The table lists 17 crystals of three elements with their density, formation energy, volume per atom and band gap. We calculated these values with LAK, using VASP.

```
crystal  structure  density (g/cm³)  formation energy (eV/atom)  volume per atom (Å³)  band gap (eV)
NaLiCl2       R-3m            2.190                      −2.144                 19.11           6.74
Ca3SeO2      P-3m1            3.616                      −2.710                 17.69           2.00
K2SnBr6     P4/mnc            3.808                      −1.514                 32.77           2.17
CsSnBr3       Pnma            4.283                      −1.529                 38.10           2.89
BiPSe4        Cmcm            4.689                      −0.106                 32.81           0.89
MgZn3O4       Pmm2            4.841                      −2.079                 12.20           1.87
SrZrO3        Amm2            5.150                      −3.615                 14.63           4.08
Zn2TeSe      P-4m2            5.202                      −0.739                 26.92           1.69
SiSn3C4      P-43m            6.064                       0.555                 14.80           2.21
AlAuTe2      I-42d            6.322                      −0.360                 31.46           0.63
HfTiSi2       Cmmm            7.150                      −0.347                 16.40           0.00
TaAlO4        Cmmm            7.189                      −3.236                 10.47           2.49
LuScO3        P3m1            7.245                      −3.775                 12.28           4.17
TaNbSi2       Pmmm            8.574                      −0.219                 15.98           0.00
ZrHfC2      P4/mmm            9.373                      −1.019                 13.01           0.00
NbCo2Ir    Heusler           11.705                      −0.196                 14.29           0.00
Ta3C2N         R32           13.952                      −0.575                 11.52           0.00
```

A higher formation energy usually goes with a smaller band gap in this set. Compare SiSn3C4 with ZrHfC2. The formation energy is higher for SiSn3C4 (0.555 eV/atom against −1.019 eV/atom). The band gap is larger for SiSn3C4 (2.21 eV against 0.00 eV).